Crystals of space group P4mm that contain platinum and their density and lattice parameter a

Below are 16 crystals of space group P4mm that contain platinum with their density and lattice parameter a. The values come from calculations with LDA, run in VASP 6.6.1. The mean atomic mass is not a calculated result. It follows from the formula. Calculations like these cannot tell whether every crystal here can be made. Some are known only on paper.

| crystal | mean atomic mass (u) | density (g/cm³) | a (Å) |
|---|---|---|---|
| Al3NiPtRu | 72.6 | 9.397 | 3.011 |
| CoPdPtSi3 | 74.1 | 9.755 | 2.886 |
| NiPtSi2 | 77.5 | 10.081 | 3.253 |
| PdPtRuSi3 | 81.1 | 10.118 | 2.977 |
| TiNb2Cu6Pt | 81.0 | 10.288 | 2.719 |
| Ti2CuPt | 88.6 | 10.319 | 3.134 |
| PdPt2Si3 | 96.8 | 11.417 | 3.383 |
| Fe3CoNiPt | 80.0 | 11.595 | 2.941 |
| Cu3Ag2Pt | 100.2 | 12.515 | 2.780 |
| Fe3Ni3Pt2 | 91.7 | 13.080 | 3.581 |
| Co3Ni3Pt2 | 92.9 | 13.582 | 3.565 |
| CuPt | 129.3 | 16.579 | 2.725 |
| Ag2Au3Pt | 167.0 | 17.225 | 2.826 |
| Ag2PtIr3 | 164.6 | 18.534 | 2.730 |
| AgAu3PtIr | 181.0 | 19.023 | 2.778 |
| Au3PtIr2 | 195.1 | 20.946 | 2.766 |

The density ranges from 9.397 g/cm³ for Al3NiPtRu to 20.946 g/cm³ for Au3PtIr2. Crystals with a higher mean atomic mass mostly have a higher density.

Compare PdPtRuSi3 and Fe3CoNiPt. PdPtRuSi3 has a higher mean atomic mass, 81.1 u against 80.0 u. Yet its density is lower, 10.118 g/cm³ against 11.595 g/cm³. Density is mean atomic mass divided by volume per atom. PdPtRuSi3 has heavier atoms than Fe3CoNiPt. But its volume per atom is 13.32 Å³, against 11.46 Å³. So PdPtRuSi3 is the less dense one. PdPt2Si3 and Fe3Ni3Pt2 are another exception. PdPt2Si3 has the higher mean atomic mass (96.8 u against 91.7 u), but its density is lower: 11.417 g/cm³ against 13.080 g/cm³. PdPt2Si3 is less dense than Fe3Ni3Pt2 because its atoms take up more room. The volumes per atom are 14.08 Å³ and 11.64 Å³. This outweighs the heavier atoms of PdPt2Si3. Among the crystals, 3 contain iridium. On average, their density is 19.501 g/cm³. The remaining crystals average 11.996 g/cm³.